Listed here are 14 films with (100) faces with their electron affinity, ionisation energy and minimum direct gap. The values were calculated with RPBE, using SIESTA. The calculations start from structures relaxed beforehand with PBE.

```
crystal,crystal structure,film,electron affinity (eV),ionisation energy (eV),minimum direct gap (eV)
SnSiO4(100),Pmn2_1,6.0 Å,6.0,7.24,1.24
Ga2O3(100),C2/m,6.1 Å,4.8,6.89,2.12
AlGaS3(100),C2/m,7.6 Å,4.5,5.83,1.39
Ga3As2N(100),I-4m2,3.8 Å,4.1,4.49,0.35
Al4GaAs5(100),Imm2,8.1 Å,3.8,5.12,1.28
Ga2InAs3(100),I-4m2,10.4 Å,3.8,4.65,0.88
Ga2In3As2P3(100),Imm2,8.3 Å,3.6,4.88,1.25
In5AsP4(100),Imm2,8.5 Å,3.6,4.97,1.37
LiGeBO4(100),I-4,11.4 Å,3.5,6.98,3.54
AlGa4P5(100),I-4m2,3.9 Å,3.4,5.47,2.18
YTaO4(100),P2_1,15.5 Å,3.4,6.40,3.04
Al5As4P(100),Imm2,4.0 Å,3.4,5.49,2.14
SiO2(100),C222_1,4.4 Å,2.8,8.29,5.53
KMgAs(100),P4/nmm,6.9 Å,2.5,3.18,0.88
```

The ionisation energy ranges from 3.18 eV for KMgAs(100) to 8.29 eV for SiO2(100). Crystals with a larger minimum direct gap tend to have a higher ionisation energy as well, although the relation is not strict. Compared with SnSiO4(100), AlGa4P5(100) has the larger minimum direct gap (2.18 eV against 1.24 eV) and yet the lower ionisation energy (5.47 eV against 7.24 eV). A mean ionisation energy of 7.16 eV is found for the 5 crystals that contain oxygen, and one of 4.90 eV for the remainder. The minimum direct gaps of SnSiO4(100) and Ga2In3As2P3(100), 1.24 eV and 1.25 eV, are nearly equal, whereas their ionisation energies, 7.24 eV and 4.88 eV, are distinctly apart.